# Calculated maximum shift of a host atom and defect formation energy of oxygen interstitials

This memo covers 11 oxygen interstitials. Their maximum shift of a host atom and defect formation energy were calculated with SevenNet using SevenNet-l3i5, and the results are tabulated below.

```
crystal  crystal structure                                                                      defect  max. shift of a host atom (Å)  defect formation energy (eV)
HfTiB2              P2_1/m                                            O interstitial, cell of 33 atoms                           0.36                        −2.950
SiGe2                   Pm                                            O interstitial, cell of 25 atoms                           0.35                        −2.253
Sn                     fcc                                            O interstitial, cell of 28 atoms                           0.20                        −1.666
Pb3Te2S             I4/mmm                                            O interstitial, cell of 31 atoms                           0.64                        −0.385
ZnTe           zinc blende                                            O interstitial, cell of 33 atoms                           0.68                        −0.196
LaBr3               P6_3/m                                            O interstitial, cell of 25 atoms                           0.96                        −0.071
Cu                     fcc                                            O interstitial, cell of 28 atoms                           0.16                         0.334
Cd3TeS2               P3m1    O interstitial, −3% biaxial strain in the (0001) plane, cell of 25 atoms                           0.59                         0.580
PdPt                P4/mmm                                            O interstitial, cell of 33 atoms                           0.32                         0.720
NbN                WC type  O interstitial, −0.5% biaxial strain in the (0001) plane, cell of 37 atoms                           0.17                         1.427
SiGe5N8               R-3m                                            O interstitial, cell of 29 atoms                           0.66                         1.961
```

The O interstitial in LaBr3 shows the largest maximum shift of a host atom in the table, at 0.96 Å, whilst the O interstitial in Cu shows the smallest, at 0.16 Å. For this set of crystals, knowing the maximum shift of a host atom gives little guide to the defect formation energy. For the 3 entries that contain tellurium, the mean maximum shift of a host atom is 0.64 Å. The remaining entries have a mean of 0.40 Å.